**Results for crystals that contain oxygen: minimum direct gaps**

This table gives the minimum direct gaps for 12 crystals that contain oxygen. The values come from calculations with PBEsol, done in Quantum ESPRESSO 7.5. All structures had first been relaxed with PBE. The mean atomic mass is not a result of the calculations. It follows from the formula.

| crystal | structure | mean atomic mass (u) | minimum direct gap (eV) |
|---|---|---|---|
| PbZrO3 | cubic perovskite | 69 | 2.4 |
| TiSnPb2O6 | R3m | 68 | 2.5 |
| BaCaHf2O6 | P4/mmm | 63 | 3.9 |
| AlInO3 | C2/m | 38 | 2.3 |
| LaNbPb2O6 | Amm2 | 74 | 2.9 |
| Bi2SiO5 | Cmc2_1 | 66 | 2.6 |
| HfTiO4 | P-42_1m | 48 | 2.4 |
| V2Pb2O7 | Fd-3m | 57 | 0.3 |
| Sr2TiSnO6 | P4/mmm | 44 | 2.3 |
| ZnCdSn2O6 | R3 | 51 | 1.1 |
| ZrO2 | I4_1/amd | 41 | 4.1 |
| Sc2AlGaO6 | R3 | 28 | 4.4 |

The minimum direct gap of Sc2AlGaO6 is 4.4 eV, the largest in the table. The minimum direct gap of V2Pb2O7 is 0.3 eV, the smallest. For these crystals, the mean atomic mass and the minimum direct gap appear unrelated.